### Crystals of space group Pnnm: Debye temperature, Poisson's ratio and Young's modulus

This table contains calculated values of Debye temperature, Poisson's ratio and Young's modulus for 13 crystals of space group Pnnm. The calculations used PBEsol and were carried out in the unnamed plane-wave code.

| crystal | elastic Debye temperature (K) | Poisson's ratio | Young's modulus (GPa) |
|---|---|---|---|
| CaI2 | 140.9 | 0.3014 | 22 |
| CaBr2 | 181.2 | 0.2892 | 27 |
| InS | 229.2 | 0.2439 | 51 |
| CaCl2 | 258.1 | 0.2578 | 31 |
| NiSe2 | 294.9 | 0.3524 | 97 |
| MgCl2 | 355.9 | 0.2496 | 55 |
| PtSi2 | 377.8 | 0.3122 | 187 |
| Rh2B | 379.6 | 0.3824 | 186 |
| CaF2 | 392.7 | 0.3434 | 64 |
| W2C | 469.4 | 0.2812 | 467 |
| Co2C | 616.4 | 0.3187 | 314 |
| RuP2 | 655.7 | 0.2131 | 358 |
| TiMoN2 | 834.5 | 0.2367 | 531 |

The largest value of Poisson's ratio is found for Rh2B, the smallest for RuP2. The two values are 0.3824 and 0.2131. The values of Poisson's ratio and Debye temperature in the table are not related in a clear way.